# Formation energy, volume per atom and lattice parameter b of crystals of space group Pm that contain silicon

Listed are 14 crystals of space group Pm that contain silicon. For each, formation energy, volume per atom and lattice parameter b were calculated with PBEsol, using CP2K.

| crystal | formation energy (eV/atom) | volume per atom (Å³) | b (Å) |
|---|---|---|---|
| Zr3VRuMoSi3 | -0.779 | 16.07 | 3.51 |
| HfTi2TaSi4 | -0.777 | 15.25 | 3.69 |
| PtIrSi2 | -0.743 | 14.57 | 3.56 |
| Pt8Si7Ge | -0.683 | 15.18 | 3.64 |
| Ni6PtIrSi8 | -0.594 | 12.64 | 3.41 |
| ZrNi2PtSi4 | -0.569 | 14.50 | 3.51 |
| HfNi2PtSi4 | -0.556 | 14.38 | 3.49 |
| TiNi2PtSi4 | -0.540 | 13.61 | 3.41 |
| Ni2IrMoSi4 | -0.453 | 13.09 | 2.88 |
| Pt4SiSn3 | -0.439 | 18.84 | 3.82 |
| CoNi2PdSi2Ge2 | -0.430 | 13.31 | 3.35 |
| CoNiPd2Si2Ge2 | -0.426 | 14.06 | 3.42 |
| Ti3V2WSi2 | -0.193 | 14.48 | 3.28 |
| Si2Sn | 0.159 | 25.10 | 4.14 |

Crystals with a larger volume per atom tend to have a larger lattice parameter b. Ti3V2WSi2 and Ni6PtIrSi8 do not follow this tendency. The volume per atom of Ti3V2WSi2 is larger (14.48 Å³ vs. 12.64 Å³), yet its lattice parameter b is smaller than that of Ni6PtIrSi8 (3.28 Å vs. 3.41 Å).